# Crystals that contain calcium: density and band gap

Listed here are 16 crystals that contain calcium together with their density and band gap, each calculated with WC in Quantum ESPRESSO.

```
crystal	density (g/cm³)	band gap (eV)
Ca3SnO (Pm-3m)	3.886	0.00
Ca3CdF8 (Pm-3m)	4.015	4.99
CaCd3F8 (Pm-3m)	5.569	3.46
CaAl2Si2 (P-3m1)	2.402	0.00
CaBe2P2 (P-3m1)	2.540	0.63
CaPt2 (cubic Laves)	12.929	0.00
Ca3SiO (Pm-3m)	2.697	0.00
Ca3SeO2 (P-3m1)	3.773	1.14
CaBe2As2 (P-3m1)	3.978	0.59
CaMg2Bi2 (P-3m1)	5.704	0.50
Ca3PbO (Pm-3m)	5.160	0.00
Ca3GeO (Pm-3m)	3.406	0.00
CaTe (rock salt)	4.463	1.38
CaCdF4 (P4/mmm)	4.787	4.09
CsCaF3 (cubic perovskite)	4.207	7.11
CaBe2Sb2 (P-3m1)	4.638	0.22
```

The density and the band gap do not appear to be related in any clear way here. In the series CaBe2P2 2.540 g/cm³, CaBe2As2 3.978 g/cm³, CaBe2Sb2 4.638 g/cm³, only one element changes, moving down its group, and the density rises at each step.

The band gaps from WC should be read with the usual reservation that they are typically smaller than those measured.